Each of the 16 crystals that contain titanium in the table was calculated with PBE+U in SIESTA 5.4.2, and the columns give the effective electron mass and minimum direct gap that came out. We did not relax the structures with the same method. They had been relaxed with PBEsol before these calculations.

```
crystal    structure  electron mass (mₑ)  minimum direct gap (eV)
TiO2            Pbca                1.51                      2.8
TiSiSn2O8       P3m1                0.69                      2.9
BaSrTi2O6        R3m                0.88                      2.5
Ba2HfTiO6     P4/mmm                0.63                      2.7
SrCaTi2O6     P4/mmm                0.62                      2.7
TiGeO4       P-42_1m                1.48                      1.9
Mg4TiSnO8      F-43m                0.34                      3.1
K2TiO3          Immm                0.99                      1.7
BaSrTi2O6       Amm2                0.72                      2.7
Ti2GeO6         C222                1.39                      4.1
ZrTiO4            Pc                1.75                      3.3
Ti2N2O        Cmc2_1                0.90                      2.3
BaCaTi2O6       Amm2                0.78                      2.9
Sr2HfTiO6       I4/m                0.78                      3.1
ZrTiSn2O6     P4/mmm                0.23                      1.6
BaTi2PbO6       Amm2                0.85                      2.9
```

In the minimum direct gap column the two ends are Ti2GeO6 and ZrTiSn2O6: Ti2GeO6 has the largest minimum direct gap with 4.1 eV, and ZrTiSn2O6 the smallest minimum direct gap with 1.6 eV. The minimum direct gap does not follow the effective electron mass in any clear way across these crystals.